Results for crystals of space group Amm2: density, mean nearest-neighbour distance and bulk modulus

The table lists density, mean nearest-neighbour distance and bulk modulus for 9 crystals of space group Amm2. All values were calculated with PBEsol in the unnamed code.

| crystal | density (g/cm³) | mean nearest-neighbour distance (Å) | bulk modulus (GPa) |
|---|---|---|---|
| VW2CN2 | 13.20 | 2.131 | 382 |
| Ta2NbCN2 | 11.96 | 2.090 | 310 |
| HfTi3N2 | 7.57 | 2.089 | 213 |
| Mo2Si3Ge | 7.07 | 2.598 | 209 |
| Ti2Pd3WGe3 | 9.97 | 2.525 | 187 |
| TiTaAl4 | 5.95 | 2.708 | 130 |
| NbInPb2O6 | 8.31 | 2.032 | 94 |
| SrCa5GeSnO2 | 3.89 | 2.564 | 59 |
| In3BBiAs3 | 7.01 | 2.487 | 55 |

In most cases, the crystal with the higher density also has the higher bulk modulus. An exception: Ti2Pd3WGe3 has a higher density than HfTi3N2 (9.97 g/cm³ against 7.57 g/cm³), yet its bulk modulus of 187 GPa is lower than the 213 GPa of HfTi3N2. The 3 crystals that contain nitrogen have a mean density of 10.91 g/cm³. The others have a mean of 7.03 g/cm³. VW2CN2 and SrCa5GeSnO2 mark the two ends of the density range. The value is 13.20 g/cm³ for VW2CN2 and 3.89 g/cm³ for SrCa5GeSnO2. Mo2Si3Ge and In3BBiAs3 are close in density (7.07 g/cm³, 7.01 g/cm³) but not in bulk modulus (209 GPa, 55 GPa).